**Crystals with the zinc-blende structure: effective hole mass, lattice parameter a and longitudinal speed of sound**

This section reports effective hole mass, lattice parameter a and longitudinal speed of sound of 7 crystals with the zinc-blende structure, computed with PBE+D3(BJ) in CP2K 2026.2. The mean atomic mass requires no calculation beyond the formula of each crystal.

| crystal | hole mass (mₑ) | mean atomic mass (u) | a (Å) | longitudinal speed of sound (km/s) |
|---|---|---|---|---|
| BAs | 0.23 | 42.9 | 4.777 | 7.703 |
| AlP | 0.35 | 29.0 | 5.453 | 8.011 |
| AlAs | 0.24 | 51.0 | 5.680 | 5.866 |
| GaAs | 0.05 | 72.3 | 5.701 | 4.839 |
| InP | 0.11 | 72.9 | 5.908 | 4.764 |
| AlSb | 0.18 | 74.4 | 6.160 | 4.703 |
| CdTe | 0.15 | 120.0 | 6.534 | 3.163 |

AlP has the highest longitudinal speed of sound in this set (8.011 km/s). The lowest value is that of CdTe (3.163 km/s). The ordering by longitudinal speed of sound is the exact reverse of the ordering by mean atomic mass for all crystals in the table.